Crystals that contain calcium compared by minimum optical phonon frequency, mean nearest-neighbour distance and band gap

Below are PBEsol values of minimum optical phonon frequency, mean nearest-neighbour distance and band gap for 9 crystals that contain calcium, obtained with CP2K.

```
crystal	min. optical phonon at Γ (cm⁻¹)	mean nearest-neighbour distance (Å)	band gap (eV)
Ca4Te3Se (Pm-3m)	58	3.11	1.56
CaLiP (P-62m)	151	2.74	1.25
Ca3CdO4 (Cmmm)	108	2.37	2.53
CaLiH3 (cubic perovskite)	285	1.94	1.08
CaRh2P2 (I4/mmm)	95	2.46	0.00
Ca3Ga (Fm-3m)	89	3.39	0.00
Ca3SnO (Pm-3m)	116	2.61	0.00
CaYGeH (P-6m2)	-89	2.50	0.00
CaGaSiH (P3m1)	156	2.07	0.15
```

Sorting by band gap reveals no consistent pattern in the minimum optical phonon frequency. Phonon frequencies listed as negative are imaginary, so the structure in this form is not dynamically stable.